Calculated volume per atom, band gap and density for crystals of space group C2/m

Below are 18 crystals of space group C2/m. Their volume per atom, band gap and density come from TPSS calculations carried out in VASP.

| crystal | volume per atom (Å³) | band gap (eV) | density (g/cm³) |
|---|---|---|---|
| Si2Ge | 21.27 | 0.591 | 3.4 |
| Y2Si2O7 | 13.22 | 5.142 | 4.0 |
| Al3InO6 | 10.93 | 3.366 | 4.4 |
| In2Si2O7 | 12.27 | 2.942 | 4.9 |
| TiO | 10.73 | 0.000 | 4.9 |
| Ta2O5 | 18.64 | 3.280 | 5.6 |
| Zn2GeSn2O8 | 12.73 | 1.233 | 5.7 |
| Ga2O3 | 10.75 | 2.250 | 5.8 |
| TiRuSb2O6 | 12.77 | 0.000 | 6.4 |
| GaInO3 | 11.83 | 1.424 | 6.5 |
| Y4Hf2TiSnO14 | 12.74 | 3.133 | 6.5 |
| InAs | 22.57 | 0.000 | 7.0 |
| InSb | 26.98 | 0.000 | 7.3 |
| Pb6SeS5 | 27.09 | 0.433 | 7.6 |
| Cu5AuSn6 | 19.44 | 0.000 | 8.7 |
| TiRuBi2O6 | 12.58 | 0.000 | 8.7 |
| W5Mo3N8 | 10.09 | 0.000 | 13.6 |
| NiIr7 | 13.94 | 0.000 | 20.9 |

Averaged over the 11 crystals that contain oxygen, the band gap is 2.070 eV. For the remaining crystals the mean is 0.146 eV. Comparing any two crystals, the one with the larger band gap usually has the lower density. GaInO3 and TiO go against this tendency: GaInO3 has the larger band gap (1.424 eV against 0.000 eV), yet its density, 6.5 g/cm³, is higher than that of TiO, 4.9 g/cm³.

These results say nothing about whether each crystal can be made. Several exist only as calculated structures.